### Computed band gaps for a set of crystals of space group I4_1/amd

Using VASP, we computed the band gaps of 14 crystals of space group I4_1/amd at the r2SCAN+rVV10 level. The results are listed in the table. The geometries underlying these results were relaxed with PBEsol in a preceding step. The mean atomic mass is determined by the composition and is therefore not an outcome of the calculations.

```
crystal,band gap (eV),mean atomic mass (u)
CrB,0.00,31
CuCl,1.67,49
ScInN2,1.98,47
MgZnO2,2.56,30
VInO4,3.00,38
HfSnO4,3.02,60
LuVO4,3.27,48
NaLaO2,3.66,48
HfTiO4,4.10,48
ScAsO4,4.32,31
YAsO4,4.50,38
LuTaO4,4.85,70
ScPO4,5.33,23
HfSiO4,5.98,45
```

Of all entries, the band gap is largest for HfSiO4, at 5.98 eV, and smallest for CrB, at 0.00 eV. We find no evident connection between the band gap and the mean atomic mass for this set of crystals. A comparison of VInO4 and HfSnO4 reveals a clear difference in mean atomic mass (38 u and 60 u) despite nearly equal values of the band gap (3.00 eV and 3.02 eV). For the 11 crystals that contain oxygen, we obtain a mean band gap of 4.05 eV, while the rest average 1.22 eV.